For 9 crystals that contain calcium, the minimum direct gaps given here were obtained from HSE06 calculations carried out with VASP. The crystal structures used here had been relaxed beforehand with PBEsol. Unlike the other columns, the mean atomic mass is derived from the formula rather than calculated.

```
crystal             mean atomic mass (u)  minimum direct gap (eV)
CaAgAs (P6_3/mmc)                     74                     0.43
CaMg2As2 (P-3m1)                      48                     2.44
Ca2FeH6 (Fm-3m)                       16                     3.96
Ca2InSbO6 (P4/mmm)                    41                     3.71
SrCaTi2O6 (P4mm)                      32                     3.91
Ca2ZrTiO6 (P4/mmm)                    32                     4.04
Ca2MgSe3 (Immm)                       57                     3.51
CaLaTiAlO6 (F-43m)                    35                     4.51
CaC2 (C2/c)                           21                     3.92
```

Among the entries, CaLaTiAlO6 has the largest minimum direct gap at 4.51 eV, while CaAgAs has the smallest, at 0.43 eV. In general, a larger minimum direct gap goes along with a lower mean atomic mass in this set. CaLaTiAlO6 and CaC2 go against this: CaLaTiAlO6 has the larger minimum direct gap of the two (4.51 eV against 3.92 eV), yet its mean atomic mass is higher (35 u against 21 u). The 4 crystals that contain oxygen have a mean minimum direct gap of 4.04 eV, while the remaining ones average 2.85 eV.